We calculated the band gaps of 10 crystals that contain gallium with HSE06, using VASP 6.6.1, and collect the values below. All crystals entered the calculations in structures previously relaxed with PBE. The mean atomic mass column is computed from the chemical formula alone.

```
crystal     structure  mean atomic mass (u)  band gap (eV)
Al4GaBN6         P3m1                 22.71          4.774
ScGaN2           P3m1                 35.67          3.282
GaInO3           Pnma                 46.51          3.032
GaInO3       P6_3/mmc                 46.51          2.929
GaInBi2O6       P-6m2                 69.85          2.351
AlGaIn2N4        Pmm2                 47.80          1.464
Sc8AlGaN10        P-1                 29.82          1.406
Ga3AlAs4           Pm                 66.98          1.241
AlGaSbN        Pmc2_1                 58.12          0.000
Ga2Ge2Te5          Cm                102.52          0.000
```

As the mean atomic mass grows, the band gap tends to fall, though not in every case. GaInO3 (Pnma) and Sc8AlGaN10 go against this tendency. GaInO3 (Pnma) has the higher mean atomic mass (46.51 u against 29.82 u), yet its band gap, 3.032 eV, is larger than that of Sc8AlGaN10, 1.406 eV.